# Net spin moment per atom, density of states near the Fermi level and degree of spin polarisation near the Fermi level of crystals that contain titanium

Below are 9 crystals that contain titanium with their net spin moment per atom, density of states near the Fermi level and degree of spin polarisation near the Fermi level. The values come from calculations with r2SCAN, run in Quantum ESPRESSO 7.5. The structures come from an earlier relaxation with PBEsol. The calculations do not give the mean atomic mass. The formula does.

```json
[
  {"crystal": "TiFe3O6", "structure": "R3", "mean atomic mass (u)": 31.14, "net moment per atom (μB)": 1.400, "DOS within 0.2 eV of the Fermi level (states/eV per atom)": 0.3, "degree of spin polarisation (%)": 100.00},
  {"crystal": "TiMnHg2", "structure": "P4/mmm", "mean atomic mass (u)": 126.00, "net moment per atom (μB)": 1.330, "DOS within 0.2 eV of the Fermi level (states/eV per atom)": 0.5, "degree of spin polarisation (%)": 4.32},
  {"crystal": "TiCo4W", "structure": "F-43m", "mean atomic mass (u)": 77.91, "net moment per atom (μB)": 1.147, "DOS within 0.2 eV of the Fermi level (states/eV per atom)": 0.8, "degree of spin polarisation (%)": 11.33},
  {"crystal": "TiCu", "structure": "CsCl type", "mean atomic mass (u)": 55.71, "net moment per atom (μB)": 0.501, "DOS within 0.2 eV of the Fermi level (states/eV per atom)": 0.5, "degree of spin polarisation (%)": 18.21},
  {"crystal": "CsTiICl2", "structure": "P4/mmm", "mean atomic mass (u)": 75.72, "net moment per atom (μB)": 0.400, "DOS within 0.2 eV of the Fermi level (states/eV per atom)": 0.3, "degree of spin polarisation (%)": 100.00},
  {"crystal": "TiVN2", "structure": "P-3m1", "mean atomic mass (u)": 31.71, "net moment per atom (μB)": 0.375, "DOS within 0.2 eV of the Fermi level (states/eV per atom)": 0.3, "degree of spin polarisation (%)": 13.74},
  {"crystal": "TiVCN", "structure": "P3m1", "mean atomic mass (u)": 31.21, "net moment per atom (μB)": 0.358, "DOS within 0.2 eV of the Fermi level (states/eV per atom)": 0.4, "degree of spin polarisation (%)": 24.27},
  {"crystal": "TiAl2Co3", "structure": "P-3m1", "mean atomic mass (u)": 46.44, "net moment per atom (μB)": 0.174, "DOS within 0.2 eV of the Fermi level (states/eV per atom)": 0.4, "degree of spin polarisation (%)": 72.58},
  {"crystal": "TiAl3O6", "structure": "R3", "mean atomic mass (u)": 22.48, "net moment per atom (μB)": 0.100, "DOS within 0.2 eV of the Fermi level (states/eV per atom)": 0.4, "degree of spin polarisation (%)": 100.00}
]
```

The mean atomic mass and the degree of spin polarisation near the Fermi level tend to move in opposite directions. A higher mean atomic mass mostly goes with a lower degree of spin polarisation near the Fermi level. CsTiICl2 is an exception. Its mean atomic mass is higher than that of TiVN2 (75.72 u against 31.71 u). But its degree of spin polarisation near the Fermi level is higher: 100.00 % against 13.74 %. For TiFe3O6, the mean atomic mass is 31.14 u and the degree of spin polarisation near the Fermi level is 100.00 %. For TiVCN, they are 31.21 u and 24.27 %. So the mean atomic mass matches closely, but the degree of spin polarisation near the Fermi level clearly differs.